We ran PBE+D3(BJ) calculations in VASP for 15 sheets that contain sulfur. The table shows the resulting minimum direct gap and energy above the bulk.

| crystal | form | minimum direct gap (eV) | energy above the bulk (J/m²) |
|---|---|---|---|
| Ga3Se2S | single layer | 2.3 | 0.308 |
| BeSnS2 | 4 layers | 2.1 | 0.469 |
| PtS2 | single layer | 1.9 | 0.571 |
| W2Se3S | single layer | 1.7 | 0.555 |
| NbSeSBr2 | single layer | 1.5 | 0.298 |
| Mo3Se5S | 2 layers | 1.3 | 0.563 |
| Mo3Te2Se3S | 2 layers | 1.3 | 0.537 |
| GaTlS2 | single layer | 1.1 | 0.345 |
| In6TeSe2S3 | 2 layers | 1.1 | 0.301 |
| Bi2Sb2TeSe4S | single layer | 1.1 | 0.399 |
| AlInCdS4 | single layer | 1.1 | 0.292 |
| PtSn2Se4S2 | 2 layers | 0.9 | 0.413 |
| BiSb3Te5S | single layer | 0.6 | 0.610 |
| ZrTiS6 | 2 layers | 0.4 | 0.440 |
| Nb2W3Se5S5 | single layer | 0.2 | 0.567 |

Sorted by energy above the bulk, the crystals show no clear pattern in minimum direct gap.